Crystals that contain copper, computed elastic constant C44, formation energy, density and bulk modulus

Below are elastic constant C44, formation energy, density and bulk modulus of 11 crystals that contain copper. The values come from PBE calculations run in SIESTA 5.4.2.

```
crystal   structure  C44 (GPa)  formation energy (eV/atom)  density (g/cm³)  bulk modulus (GPa)
ZrAl2Cu      P4/nmm       56.9                      -0.327             5.15                 102
CuIr        WC type       51.9                       0.127            15.65                 231
Al3Cu         P-3m1       38.5                      -0.028             3.96                  93
TaCu        WC type       51.8                       0.262            13.02                 166
CdCu2Sn       P-6m2       21.2                       0.159             7.68                  73
Li2CuS2       P-4m2        8.5                      -0.823             2.71                  38
Li2InCu     Heusler       44.7                      -0.130             5.11                  44
Li3Cu    Cu3Au type       24.4                       0.036             2.32                  32
NiCu2Sn       F-43m       73.1                      -0.009             8.97                 135
ZrCu      CsCl type       47.0                      -0.092             7.37                 125
CuPbO2       P4/mmm       36.4                      -0.750             8.86                 109
```

A higher elastic constant C44 generally goes with a higher bulk modulus, though not in every case. Compare ZrAl2Cu and TaCu: elastic constant C44 is 56.9 GPa and 51.8 GPa, bulk modulus is 102 GPa and 166 GPa. So ZrAl2Cu has the higher elastic constant C44 but the lower bulk modulus. At the top of the elastic constant C44 range is NiCu2Sn with 73.1 GPa. At the bottom is Li2CuS2 with 8.5 GPa.